Table of volume per atom and minimum direct gap for crystals that contain mercury

The volume per atom and minimum direct gap given here for 9 crystals that contain mercury are results of PBEsol calculations run in VASP.

| crystal | volume per atom (Å³) | minimum direct gap (eV) |
|---|---|---|
| CaHgF4 (Cmmm) | 16.276 | 2.5 |
| Cd6HgPbSe8 (Pm) | 29.473 | 0.7 |
| Cd5HgSe6 (Cm) | 28.383 | 0.2 |
| NiHgO2 (P2_1/c) | 12.670 | 0.7 |
| SrHgO2 (Pnma) | 15.601 | 0.5 |
| KHgF3 (cubic perovskite) | 18.524 | 3.0 |
| Mg2Hg2Te3Se (Fmm2) | 32.240 | 0.5 |
| Al2HgTe4 (P-42m) | 31.705 | 0.9 |
| Zn5HgTe5S (Cm) | 27.369 | 0.5 |

Of all entries, KHgF3 has the largest minimum direct gap (3.0 eV) and Cd5HgSe6 the smallest minimum direct gap (0.2 eV). The table shows no clear relation between the minimum direct gap and the volume per atom. Averaged over the 3 crystals that contain selenium, the minimum direct gap is 0.5 eV. The remaining crystals average 1.4 eV.